## Minimum direct gaps for crystals of space group Pnma

Using GPAW with HSE06@PBE, we calculated the minimum direct gaps of 13 crystals of space group Pnma, and the results are collected in the table. Before the calculations, each structure was relaxed with PBEsol. Unlike the other columns, the mean atomic mass comes directly from the formula, not from calculation.

```
crystal  mean atomic mass (u)  minimum direct gap (eV)
SiO2                    20.03                     7.45
Li2S                    15.31                     5.12
BaZrS3                  64.95                     2.04
SrZrO3                  45.37                     5.75
Sr2Si                   67.78                     0.81
MgGeO3                  28.99                     4.60
In2SnO5                 53.54                     2.46
LiCdPO4                 30.62                     5.13
Cs2S                    99.29                     3.35
BaI2                   130.38                     4.11
CsSeCN                  59.47                     4.87
RbTlTe                 139.15                     1.90
CsPbI3                 144.16                     3.16
```

Among all entries, SiO2 shows the largest minimum direct gap (7.45 eV) and Sr2Si the smallest (0.81 eV). As a rule, though not always, the entries with a higher mean atomic mass show a smaller minimum direct gap. Consider CsPbI3 and Sr2Si. Although the mean atomic mass of CsPbI3 is higher (144.16 u against 67.78 u), its minimum direct gap is larger: 3.16 eV against 0.81 eV. Of the entries, 5 contain oxygen. Their mean minimum direct gap is 5.08 eV, against 3.17 eV for the remainder.